Below are 11 niobium-doped crystals with their change in volume per atom, substitution energy and distance to the site's neighbours. The values come from calculations with PBEsol, run in the unnamed code.

| crystal | crystal structure | defect | change in volume (%) | substitution energy (eV) | mean distance to neighbours (Å) |
|---|---|---|---|---|---|
| ZrHfH4 | Imma | Nb-doped, cell of 24 atoms | -1.733 | 1.221 | 1.985 |
| Ta3Au | Pm-3n | Nb-doped, cell of 32 atoms | -0.016 | -0.104 | 3.010 |
| Zr2Ti3 | Cm | Nb-doped, cell of 30 atoms | 0.073 | 0.158 | 2.990 |
| Ta3S5 | P1 | Nb-doped, cell of 32 atoms | 0.192 | -0.167 | 2.443 |
| Ti2Cu | I4/mmm | Nb-doped, cell of 27 atoms | 0.446 | 0.511 | 2.801 |
| GaMo2C | P6_3/mmc | Nb-doped, cell of 32 atoms | 0.493 | -0.852 | 2.143 |
| Co3W | P6_3/mmc | Nb-doped, cell of 24 atoms | 0.524 | -0.411 | 2.545 |
| WSi2 | P6_222 | Nb-doped, cell of 27 atoms | 0.772 | -0.976 | 2.629 |
| ZrTiO4 | Pmma | Nb-doped, cell of 48 atoms | 0.826 | 1.215 | 1.990 |
| V3Si | Pm-3n | Nb-doped, cell of 32 atoms | 1.329 | 0.382 | 2.755 |
| Hf3SiO8 | Immm | Nb-doped, cell of 48 atoms | 2.197 | 0.068 | 2.027 |

The change in volume per atom and the distance to the site's neighbours show no clear relation here.

The energies are for neutral defects. The reference for exchanged atoms is the pure elements.